**Computed values of minimum direct gaps for crystals that contain selenium**

The table below lists the minimum direct gaps of 8 crystals that contain selenium, calculated with rev-vdW-DF2 in VASP 6.6.1. The geometries were not relaxed in these calculations but taken from an earlier relaxation with PBE. The column for mean atomic mass requires no calculation of the kind described above. It is determined by the formula.

| crystal | structure | minimum direct gap (eV) | mean atomic mass (u) |
|---|---|---|---|
| Mg2GeSe3 | P-3m1 | 1.2 | 59.69 |
| Zn2SeS | R3m | 1.2 | 60.45 |
| Cd3SeS2 | P3m1 | 0.5 | 80.05 |
| TaVSe5 | Pm | 0.6 | 89.54 |
| Hf3TiSe8 | Pmm2 | 0.5 | 101.26 |
| Cs4SnPbSe6 | Cm | 1.0 | 110.95 |
| Pb2SeS | R-3m | 0.4 | 131.36 |
| SnPb6Se7 | I4/mmm | 0.2 | 136.76 |

On the whole, the mean atomic mass is lower where the minimum direct gap is larger, though the tendency is not strict. Cs4SnPbSe6 and Cd3SeS2 run against this tendency. Cs4SnPbSe6 has the larger minimum direct gap of the two (1.0 eV against 0.5 eV), yet its mean atomic mass is higher (110.95 u against 80.05 u).